### Results for films with (100) faces: band gap, ionisation energy and electron affinity

For 15 films with (100) faces, the band gap, ionisation energy and electron affinity were calculated with HSE06 using the unnamed code. The results are tabulated below. The geometries came from an earlier relaxation with PBE.

```
crystal          crystal structure    film  band gap (eV)  ionisation energy (eV)  electron affinity (eV)
ZnSnN2(100)                 Pca2_1  14.8 Å           0.65                     5.5                   4.832
PbSbClO2(100)                 Cmcm   5.7 Å           2.87                     6.9                   4.041
Pb6Te2SeS3(100)               C2/m  13.2 Å           1.46                     5.0                   3.546
SnO2(100)                 P4_2/nmc   7.2 Å           1.62                     7.7                   6.105
NbAlO4(100)                   C2/m  11.7 Å           4.87                     8.8                   3.888
YSc4N5(100)                   C2/m  14.1 Å           1.20                     4.3                   3.088
ZnCd4Te5(100)                 Imm2   9.2 Å           2.21                     5.8                   3.611
Al2O3(100)                    Pbcn   7.1 Å           5.59                     7.2                   1.621
ZrO2(100)                   Pca2_1  13.3 Å           5.13                     8.3                   3.131
GdScO3(100)                   Pnma  11.5 Å           4.61                     6.7                   2.115
Sr2HfSnO6(100)                I4/m   5.8 Å           4.29                     6.3                   2.048
SrCaSi(100)                   Pnma   8.1 Å           0.57                     2.4                   1.827
SrTiO3(100)                 I4/mcm   5.6 Å           4.66                     6.4                   1.775
Mg2SnO4(100)                  Pbam  13.0 Å           3.20                     7.6                   4.406
Sr2NiWO6(100)                 I4/m  11.2 Å           2.88                     6.3                   3.406
```

The highest ionisation energy in the table belonged to NbAlO4(100) (8.8 eV), the lowest to SrCaSi(100) (2.4 eV). Where the band gap was larger, the ionisation energy was usually higher too. An exception appeared between Sr2HfSnO6(100) and SnO2(100). The band gap was 4.29 eV for Sr2HfSnO6(100) and 1.62 eV for SnO2(100), but the ionisation energy was 6.3 eV and 7.7 eV, so the ionisation energy of Sr2HfSnO6(100) was lower. For the 10 entries that contain oxygen, the mean ionisation energy came to 7.2 eV. For the others it came to 4.6 eV.